### Table of Debye temperature, longitudinal speed of sound and minimum direct gap for crystals that contain gallium

This table covers 7 crystals that contain gallium. For each, it gives the Debye temperature, longitudinal speed of sound and minimum direct gap. We calculated them with LDA in CP2K 2026.2. Calculations of this kind cannot tell whether each crystal can be made. Some of them are known only on paper.

```
crystal       structure  elastic Debye temperature (K)  longitudinal speed of sound (km/s)  minimum direct gap (eV)
ScGaIn2O6            R3                          504.5                                6.78                     2.59
GaBP2              P3m1                          624.8                                7.73                     1.05
AlGa2As3          I-4m2                          356.6                                5.24                     0.87
AlGaSbAs     I2_12_12_1                          316.1                                4.86                     0.79
Al3GaSb2As2        Cmm2                          325.4                                5.04                     0.56
GaInS3              R32                          308.6                                5.24                     0.54
GaInAsP            Pmm2                          317.4                                4.90                     0.22
```

The Debye temperature and the minimum direct gap tend to rise together. A higher Debye temperature usually goes with a larger minimum direct gap. GaBP2 and ScGaIn2O6 break the pattern. The Debye temperature is 624.8 K for GaBP2 and 504.5 K for ScGaIn2O6. The minimum direct gap is 1.05 eV for GaBP2 and 2.59 eV for ScGaIn2O6, so that of GaBP2 is smaller. A mean minimum direct gap of 0.61 eV holds for the 4 crystals that contain arsenic. The other crystals have a mean minimum direct gap of 1.39 eV. Of all crystals here, ScGaIn2O6 has the largest minimum direct gap, with 2.59 eV. At the other end is GaInAsP, with 0.22 eV.